## Minimum direct gaps across a set of crystals that contain molybdenum

None of the values in this table are measured. The minimum direct gaps of these 17 crystals that contain molybdenum come from optB86b-vdW calculations carried out in VASP. The structures used here had already been relaxed with another method, PBE+D3(BJ). Unlike the other columns, the mean atomic mass needs no calculation, since the formula alone fixes it.

```json
[
  {"crystal": "MoS2 (R3m)", "mean atomic mass (u)": 53, "minimum direct gap (eV)": 1.78},
  {"crystal": "WMoS4 (Cm)", "mean atomic mass (u)": 68, "minimum direct gap (eV)": 1.59},
  {"crystal": "WMoS4 (P-6m2)", "mean atomic mass (u)": 68, "minimum direct gap (eV)": 1.56},
  {"crystal": "WMoS4 (C2/m)", "mean atomic mass (u)": 68, "minimum direct gap (eV)": 1.55},
  {"crystal": "WMoSe2S2 (P3m1)", "mean atomic mass (u)": 84, "minimum direct gap (eV)": 1.46},
  {"crystal": "Mo2SeS3 (Cm)", "mean atomic mass (u)": 61, "minimum direct gap (eV)": 1.45},
  {"crystal": "WMoSeS3 (Pm)", "mean atomic mass (u)": 76, "minimum direct gap (eV)": 1.45},
  {"crystal": "MoSeS (P-6m2)", "mean atomic mass (u)": 69, "minimum direct gap (eV)": 1.44},
  {"crystal": "WMo2Se3S3 (Cm)", "mean atomic mass (u)": 79, "minimum direct gap (eV)": 1.35},
  {"crystal": "Mo2SeS3 (P3m1)", "mean atomic mass (u)": 61, "minimum direct gap (eV)": 1.34},
  {"crystal": "MoSeS (C2/m)", "mean atomic mass (u)": 69, "minimum direct gap (eV)": 1.34},
  {"crystal": "WMo3Se2S6 (Pm)", "mean atomic mass (u)": 68, "minimum direct gap (eV)": 1.31},
  {"crystal": "Mo2Se3S (P2_1/m)", "mean atomic mass (u)": 77, "minimum direct gap (eV)": 1.11},
  {"crystal": "WMoSe4 (Pmma)", "mean atomic mass (u)": 99, "minimum direct gap (eV)": 1.06},
  {"crystal": "WMo3Se8 (Pmm2)", "mean atomic mass (u)": 92, "minimum direct gap (eV)": 1.04},
  {"crystal": "WMoSe3S (P3m1)", "mean atomic mass (u)": 91, "minimum direct gap (eV)": 1.04},
  {"crystal": "Mo4Te3Se5 (P3m1)", "mean atomic mass (u)": 97, "minimum direct gap (eV)": 0.93}
]
```

As a rule, the crystals with a higher mean atomic mass have a smaller minimum direct gap, though the rule is not strict. The tendency does not hold everywhere. Take WMoSe2S2 and WMo3Se2S6: WMoSe2S2 has the higher mean atomic mass, 84 u against 68 u, but its minimum direct gap of 1.46 eV is larger than the 1.31 eV of WMo3Se2S6.

WMoSeS3 and Mo2SeS3 (P3m1) form another exception. WMoSeS3 has the higher mean atomic mass (76 u against 61 u), yet its minimum direct gap is larger, with 1.45 eV compared with 1.34 eV for Mo2SeS3 (P3m1). Among the crystals that contain sulfur, of which there are 14, the minimum direct gap averages 1.41 eV. The rest of the table averages 1.01 eV. The largest minimum direct gap in the table belongs to MoS2, at 1.78 eV, and the smallest to Mo4Te3Se5, at 0.93 eV.